# Calculated density, band gap and mean nearest-neighbour distance of crystals that contain scandium

The density, band gap and mean nearest-neighbour distance in this table belong to 17 crystals that contain scandium and result from calculations with PBE in VASP. Expect the band gaps here to be smaller than measured values, as is usual for PBE.

| crystal | structure | density (g/cm³) | band gap (eV) | mean nearest-neighbour distance (Å) |
|---|---|---|---|---|
| Lu3ScAl2Ga2O12 | R3 | 7.3 | 4.2 | 1.97 |
| Li2ScTaS4 | P2/m | 4.5 | 0.0 | 2.54 |
| Sc2AlBi3 | P-6m2 | 7.4 | 0.0 | 3.01 |
| ScAl8Cu4 | I4/mmm | 4.4 | 0.0 | 2.62 |
| NaScHf2O6 | Amm2 | 6.3 | 3.2 | 2.04 |
| ScAl2N3 | I-4m2 | 3.3 | 2.4 | 1.96 |
| ScSb3Te3Se3 | Cm | 5.1 | 0.7 | 2.75 |
| YScSi2O7 | C2/m | 3.6 | 4.5 | 1.74 |
| La2ScFeO6 | R-3 | 6.3 | 0.5 | 2.08 |
| YSc2BiO6 | P-6m2 | 5.6 | 1.3 | 2.13 |
| YSc2AlIn2N6 | Cm | 4.8 | 1.7 | 2.06 |
| ScAuGe | P4/nmm | 7.9 | 0.0 | 2.79 |
| ScAuSeS | R3m | 7.1 | 0.8 | 2.66 |
| ScGeSbTe2Se2 | I-4m2 | 5.4 | 0.0 | 2.84 |
| Y2Sc4GaN7 | R3m | 5.1 | 0.2 | 2.29 |
| ScNb3Al12 | P4mm | 4.1 | 0.0 | 2.78 |
| Sc2HgS4 | P-42m | 3.7 | 1.4 | 2.48 |

You can see a tendency for the mean nearest-neighbour distance to be smaller where the band gap is larger. The tendency breaks for ScSb3Te3Se3 and Li2ScTaS4. With 0.7 eV against 0.0 eV, the band gap of ScSb3Te3Se3 is larger, yet its mean nearest-neighbour distance (2.75 Å) is larger than that of Li2ScTaS4 (2.54 Å). The mean band gap is 2.7 eV for the 5 crystals that contain oxygen and 0.6 eV for the rest.